The table below lists the mean nearest-neighbour distance, formation energy and density of 14 crystals of four elements, all calculated with MACE-MPA-0 in MACE.

```
crystal              mean nearest-neighbour distance (Å)  formation energy (eV/atom)  density (g/cm³)
K2SnH6O6 (R-3)                                     1.309                     −1.5036             2.92
YGe3H3O6 (R3m)                                     1.423                     −1.5355             3.35
KYTiO4 (P4/nmm)                                    2.075                     −3.1195             4.10
MgMnGe2N4 (Cm)                                     1.897                     −0.1272             4.30
Li4In2CoCu (R3m)                                   2.695                     −0.1183             5.07
AlGa3AsN3 (R3m)                                    2.026                     −0.4682             5.33
Sr2ZrSnO6 (P4/m)                                   2.198                     −2.8768             5.67
ZnCu2GeTe4 (Ama2)                                  2.610                     −0.2122             5.68
La4Mn3FeSi4 (Pmm2)                                 2.606                     −0.5509             5.92
LuAl2InO6 (R3)                                     1.953                     −2.9244             6.94
CeCu2SiGe (I4mm)                                   2.557                     −0.5373             7.16
Pb4Te2SeS (Pm)                                     3.050                     −0.4676             7.58
BaReBiSb (I4/mmm)                                  3.033                     −0.0095             9.14
Hf2SnPb3O9 (P4/mmm)                                2.238                     −2.3070             9.65
```

A higher density is usually found in the crystals with a larger mean nearest-neighbour distance, although not in every case. The tendency does not hold for Li4In2CoCu and LuAl2InO6. The mean nearest-neighbour distance of Li4In2CoCu is larger, 2.695 Å compared with 1.953 Å, but its density, 5.07 g/cm³, is lower than that of LuAl2InO6, 6.94 g/cm³. Likewise, ZnCu2GeTe4 has a larger mean nearest-neighbour distance than Hf2SnPb3O9 (2.610 Å and 2.238 Å), whereas its density, 5.68 g/cm³, is lower than the 9.65 g/cm³ of Hf2SnPb3O9. Not all of these crystals need be possible to make. Calculations like these cannot settle that, and some of the structures exist only on paper.